### The elastic constant C12, formation energy and density of crystals that contain silver

We collect here the elastic constant C12, formation energy and density of 13 crystals that contain silver. PBEsol calculations in SIESTA 5.4.2 provide every value.

| crystal | structure | C12 (GPa) | formation energy (eV/atom) | density (g/cm³) |
|---|---|---|---|---|
| AgPt3 | Cu3Au type | 209 | 0.0260 | 18.756 |
| AgRu3 | P4/mmm | 125 | 0.3739 | 11.968 |
| AgAu2Sn | P4/mmm | 117 | -0.0838 | 13.666 |
| TiAlAg | P3m1 | 108 | -0.0772 | 6.196 |
| LiInAg6O4 | R-3m | 77 | -0.3165 | 6.454 |
| LiAg2 | P-3m1 | 65 | -0.1125 | 7.696 |
| AgHg2N | P4/mmm | 47 | 0.7856 | 9.177 |
| NaLi4Ag3S4 | P-43m | 41 | -0.8702 | 3.907 |
| AgCl | rock salt | 40 | -0.4882 | 5.827 |
| Ag3SbTe4 | Pm-3m | 31 | 0.1750 | 7.770 |
| Li3Ag | Fm-3m | 31 | -0.1225 | 3.388 |
| RbAg3IBrCl2 | P4/mmm | 28 | -0.7064 | 5.278 |
| LiAgO | P4/mmm | 13 | -0.9578 | 6.097 |

A higher elastic constant C12 usually goes with a higher density, although the trend is not strict. TiAlAg and AgHg2N run against this trend: TiAlAg has the higher elastic constant C12 (108 GPa against 47 GPa), yet its density is lower, 6.196 g/cm³ against 9.177 g/cm³. Of all entries, AgPt3 shows the highest elastic constant C12 (209 GPa), while LiAgO shows the lowest (13 GPa).